# How films that contain aluminium compare in electron affinity, surface energy and minimum direct gap

Each of the 14 films that contain aluminium in this table comes with its electron affinity, surface energy and minimum direct gap, as calculated with r2SCAN in VASP 6.6.1.

| crystal | crystal structure | film | electron affinity (eV) | surface energy (J/m²) | minimum direct gap (eV) |
|---|---|---|---|---|---|
| AlGaInAs3(11-20) | P3m1 | 8.2 Å | 3.90 | 0.65 | 1.65 |
| Al4GaAsP4(11-20) | R3m | 7.8 Å | 4.20 | 0.96 | 1.85 |
| AlGa2SbAs2(100) | I-4m2 | 6.2 Å | 4.77 | 0.72 | 0.83 |
| AlAs(001) | Pa-3 | 7.0 Å | 3.82 | 0.38 | 2.37 |
| AlInAsP(11-20) | P3m1 | 8.2 Å | 3.69 | 0.68 | 2.14 |
| Al2InPN2(11-20) | P3m1 | 3.5 Å | 3.56 | 0.75 | 2.53 |
| AlGa2Sb3(100) | I-4m2 | 4.4 Å | 3.91 | 0.48 | 1.26 |
| YSc2AlInN5(010) | Imm2 | 9.2 Å | 2.57 | 1.01 | 1.34 |
| AlP(11-20) | wurtzite | 9.7 Å | 3.75 | 0.96 | 2.34 |
| AlGa2N3(100) | Imm2 | 7.9 Å | 3.61 | 2.22 | 2.35 |
| ScAl3N4(11-20) | P3m1 | 6.4 Å | 2.18 | 1.89 | 3.08 |
| AlIn2SbAs2(100) | Imm2 | 6.4 Å | 4.56 | 0.61 | 0.90 |
| AlSb(11-20) | wurtzite | 6.5 Å | 4.46 | 0.62 | 1.20 |
| AlGaAsN(11-20) | R3m | 5.4 Å | 4.63 | 0.57 | 0.96 |

Look down the table and a trend appears: crystals whose minimum direct gap is larger usually have an electron affinity that is smaller. The trend does not hold for AlAs(001) and YSc2AlInN5(010). With 2.37 eV against 1.34 eV, AlAs(001) is the one whose minimum direct gap is larger, but its electron affinity is larger (3.82 eV against 2.57 eV). Split the table in two. The 4 crystals that contain antimony average 1.05 eV in minimum direct gap, the others 2.06 eV. ScAl3N4(11-20) has the largest minimum direct gap in the table, at 3.08 eV, and AlGa2SbAs2(100) the smallest, at 0.83 eV.